Computed mean nearest-neighbour distance and maximum zone-centre phonon frequency without LO shift of selected crystals that contain aluminium

We calculated the mean nearest-neighbour distance and maximum zone-centre phonon frequency without LO shift of 9 crystals that contain aluminium with PET-OMat-S in UPET 0.3.1, and the table summarizes the results.

| crystal | structure | mean nearest-neighbour distance (Å) | max. phonon at Γ, no LO shift (cm⁻¹) |
|---|---|---|---|
| LaLuAl2O6 | I-42m | 2.00 | 743.14 |
| Al2Co3Cu3 | Amm2 | 2.52 | 326.53 |
| Al3GaCu2 | Pmmm | 2.52 | 337.90 |
| AlNi | P4/mmm | 2.50 | 293.32 |
| TiAl2Co | Heusler | 2.62 | 346.23 |
| LaScAl2N4 | R-3m | 2.20 | 618.32 |
| BaZrAl6 | P4/mmm | 2.98 | 265.12 |
| CeAlSn | I4_1md | 2.86 | 329.53 |
| ZrNb4AlN6 | P3m1 | 2.18 | 640.94 |

BaZrAl6 has the largest mean nearest-neighbour distance in the table (2.98 Å), and LaLuAl2O6 the smallest (2.00 Å). The mean nearest-neighbour distance and the maximum zone-centre phonon frequency without LO shift tend to move in opposite directions here: a larger mean nearest-neighbour distance usually comes with a lower maximum zone-centre phonon frequency without LO shift. The trend does not hold for TiAl2Co and AlNi. The mean nearest-neighbour distance is 2.62 Å for TiAl2Co and 2.50 Å for AlNi, while the maximum zone-centre phonon frequency without LO shift is 346.23 cm⁻¹ and 293.32 cm⁻¹ respectively, so the maximum zone-centre phonon frequency without LO shift of TiAl2Co is higher.